## Calculated volume per atom and maximum atomic spin moment of crystals that contain tungsten

The table below lists the volume per atom and maximum atomic spin moment of 7 crystals that contain tungsten, calculated with PBEsol in VASP. Unlike the other columns, the mean atomic mass is not calculated but is determined by the formula alone.

```
crystal,volume per atom (Å³),mean atomic mass (u),max. spin moment of an atom (μB)
Ti2CoW (P4/mmm),14.116,85,0.0
Ti4WCN4 (P3m1),9.819,44,0.3
TiWSi2O8 (Pmm2),9.305,35,0.3
NbVWMoO10 (Pmm2),13.491,42,0.6
FeCoNiW (Cmme),11.500,89,1.7
FeWN2 (P6_3/mmc),9.298,67,2.4
Ba2MnWO6 (Fm-3m),13.649,61,4.4
```

There is no evident relation in this table between the mean atomic mass of a crystal and its maximum atomic spin moment. The largest maximum atomic spin moment in the table belongs to Ba2MnWO6, at 4.4 μB, while the smallest is that of Ti2CoW, at 0.0 μB. The 3 crystals that contain titanium have a mean maximum atomic spin moment of 0.2 μB, against 2.3 μB for the remaining crystals.